**Exercise: comparing band gaps across crystals that contain scandium**

Here we look at 10 crystals that contain scandium. Their band gaps were calculated with PBE, using FLEUR, and are collected in the table. The mean atomic mass is taken from the formula, not computed in the calculations.

```
crystal,mean atomic mass (u),band gap (eV)
ScZn3Ag4 (Im-3m),84,0.000
ScSb (P6_3/mmc),83,0.000
Sc2Pb (P6_3/mmc),99,0.000
Y3ScRh4 (Im-3m),90,0.000
ScAl (CsCl type),36,0.000
Sc5GaN6 (P2/m),32,0.355
ScAl6InN8 (R-3m),27,1.368
Sc2AlInN4 (P3m1),36,1.931
ScN (zinc blende),29,2.423
Sc3AlGa2N6 (P3m1),32,2.557
```

Here the mean atomic mass and the band gap tend to move in opposite directions. Check Sc3AlGa2N6 and ScAl6InN8 for yourself. Sc3AlGa2N6 has the higher mean atomic mass (32 u, against 27 u for ScAl6InN8), yet its band gap (2.557 eV) is larger than that of ScAl6InN8 (1.368 eV).